### Crystals of space group P2/c and their mean nearest-neighbour distance, formation energy, band gap and density

The table below lists mean nearest-neighbour distance, formation energy, band gap and density for 20 crystals of space group P2/c, all calculated at the PBEsol level with VASP 6.6.1.

```json
[
  {"crystal": "AuPdSn8", "mean nearest-neighbour distance (Å)": 2.80, "formation energy (eV/atom)": -0.2156, "band gap (eV)": 0.0, "density (g/cm³)": 8.6},
  {"crystal": "SnPb", "mean nearest-neighbour distance (Å)": 3.05, "formation energy (eV/atom)": 0.0558, "band gap (eV)": 0.0, "density (g/cm³)": 9.3},
  {"crystal": "Mg2ZnPb2", "mean nearest-neighbour distance (Å)": 2.82, "formation energy (eV/atom)": 0.0689, "band gap (eV)": 0.0, "density (g/cm³)": 7.0},
  {"crystal": "MgWS4", "mean nearest-neighbour distance (Å)": 2.32, "formation energy (eV/atom)": -0.6513, "band gap (eV)": 0.0, "density (g/cm³)": 4.7},
  {"crystal": "Co2CuPtO4", "mean nearest-neighbour distance (Å)": 1.90, "formation energy (eV/atom)": -0.9151, "band gap (eV)": 0.0, "density (g/cm³)": 9.2},
  {"crystal": "Sn4TeSeS2", "mean nearest-neighbour distance (Å)": 2.89, "formation energy (eV/atom)": -0.3977, "band gap (eV)": 0.0, "density (g/cm³)": 5.9},
  {"crystal": "Si4SnC", "mean nearest-neighbour distance (Å)": 2.05, "formation energy (eV/atom)": 0.2518, "band gap (eV)": 0.0, "density (g/cm³)": 3.8},
  {"crystal": "LiAuTe4", "mean nearest-neighbour distance (Å)": 2.69, "formation energy (eV/atom)": -0.2575, "band gap (eV)": 0.0, "density (g/cm³)": 7.2},
  {"crystal": "HfTaSi4", "mean nearest-neighbour distance (Å)": 2.56, "formation energy (eV/atom)": -0.5858, "band gap (eV)": 0.0, "density (g/cm³)": 8.7},
  {"crystal": "Ti2Si3Ge", "mean nearest-neighbour distance (Å)": 2.54, "formation energy (eV/atom)": -0.6198, "band gap (eV)": 0.0, "density (g/cm³)": 4.9},
  {"crystal": "NaAuTe4", "mean nearest-neighbour distance (Å)": 2.74, "formation energy (eV/atom)": -0.2244, "band gap (eV)": 0.2, "density (g/cm³)": 6.6},
  {"crystal": "LiGaSeS", "mean nearest-neighbour distance (Å)": 2.50, "formation energy (eV/atom)": -0.8414, "band gap (eV)": 0.9, "density (g/cm³)": 4.5},
  {"crystal": "Sc3InN4", "mean nearest-neighbour distance (Å)": 2.21, "formation energy (eV/atom)": -1.5017, "band gap (eV)": 1.0, "density (g/cm³)": 5.5},
  {"crystal": "AlAgW2O8", "mean nearest-neighbour distance (Å)": 1.87, "formation energy (eV/atom)": -2.1167, "band gap (eV)": 2.0, "density (g/cm³)": 7.7},
  {"crystal": "HfTiO4", "mean nearest-neighbour distance (Å)": 1.94, "formation energy (eV/atom)": -3.3885, "band gap (eV)": 2.9, "density (g/cm³)": 6.4},
  {"crystal": "LaNbO4", "mean nearest-neighbour distance (Å)": 1.99, "formation energy (eV/atom)": -3.2636, "band gap (eV)": 3.4, "density (g/cm³)": 6.1},
  {"crystal": "ZrGeO4", "mean nearest-neighbour distance (Å)": 1.91, "formation energy (eV/atom)": -2.5420, "band gap (eV)": 3.4, "density (g/cm³)": 5.1},
  {"crystal": "ScNbO4", "mean nearest-neighbour distance (Å)": 1.94, "formation energy (eV/atom)": -3.1974, "band gap (eV)": 3.5, "density (g/cm³)": 4.8},
  {"crystal": "TaBi2PO8", "mean nearest-neighbour distance (Å)": 1.81, "formation energy (eV/atom)": -2.0801, "band gap (eV)": 3.8, "density (g/cm³)": 7.3},
  {"crystal": "ZrHfO4", "mean nearest-neighbour distance (Å)": 2.05, "formation energy (eV/atom)": -3.5822, "band gap (eV)": 4.1, "density (g/cm³)": 6.6}
]
```

No clear connection between band gap and density appears in these results. Among these crystals, SnPb has the highest density (9.3 g/cm³) and Si4SnC the lowest (3.8 g/cm³). On average, the density comes to 5.0 g/cm³ for the 3 crystals that contain sulfur, against 6.8 g/cm³ for the rest.